# Crystals that contain oxygen: band gap, volume per atom and density

Listed are 17 crystals that contain oxygen. For each, band gap, volume per atom and density were calculated with PBEsol, using Quantum ESPRESSO.

```
crystal      structure  band gap (eV)  volume per atom (Å³)  density (g/cm³)
Mg6ZnCdO8         P2/m           2.70                 9.893              4.7
HfCdSeO2        P4/mmm           0.00                17.626              7.6
SrCuPbO4          I4mm           0.00                12.666              7.9
AsNO                Cc           2.31                15.222              3.8
ZrHf2TiO8           P1           2.93                11.088              7.8
BaLaScO4          I4mm           2.90                14.997              6.1
SnTeO4            Cmmm           0.60                13.405              6.4
KNaNb2O6            R3           2.24                12.572              4.5
NaNbSnBiO6       F-43m           0.00                14.239              6.3
Zr2Pb3O7        I4/mmm           2.03                14.922              8.5
ScAlIn2O6       P4/mmm           0.00                11.388              5.8
HfPbO3            P4mm           2.18                14.122             10.2
La4HfTi3O14       R-3m           3.07                12.924              6.4
Ba2HgB2O6         R-3m           1.57                13.912              6.4
Na2PtO2           Immm           1.47                13.610              6.7
Zn3CdO4          Pm-3m           0.00                10.698              7.2
ZnCdSnO3          P3m1           0.00                15.035              6.3
```

There is no evident relation between band gap and density among these crystals. The highest density in the table is that of HfPbO3 (10.2 g/cm³), the lowest that of AsNO (3.8 g/cm³).